## Crystals that contain nitrogen and their calculated elastic constant C33 and transverse speed of sound

Let's start with the table. It holds the elastic constant C33 and transverse speed of sound of 13 crystals that contain nitrogen, all computed with PBEsol in GPAW 26.7.0.

```
crystal           C33 (GPa)  transverse speed of sound (km/s)
In2AsN (P-4m2)       103.89                             2.069
YAlN2 (P3m1)         197.71                             3.178
ZnSnN2 (P3m1)        241.55                             3.039
Al4CN2O (I-42m)      273.75                             5.587
AlN (wurtzite)       353.13                             6.031
YAlN2 (R-3m)         419.36                             4.451
MgGeN2 (R-3m)        437.60                             5.387
Zr2HfN3 (P-3m1)      442.16                             4.175
HfMoN2F2 (P-4m2)     451.14                             3.124
VRuN (P4/nmm)        493.47                             4.482
ZrMoN2 (P4/mmm)      630.42                             3.944
MoN (WC type)        786.40                             4.517
TaN (NiAs type)      847.78                             3.771
```

The elastic constant C33 spans from 103.89 GPa for In2AsN up to 847.78 GPa for TaN. Sorting by transverse speed of sound tells you little about the elastic constant C33. The two don't follow each other in any obvious way in this set. YAlN2 (R-3m) and MoN have nearly the same transverse speed of sound, 4.451 km/s and 4.517 km/s, but their elastic constant C33 differs clearly: 419.36 GPa against 786.40 GPa.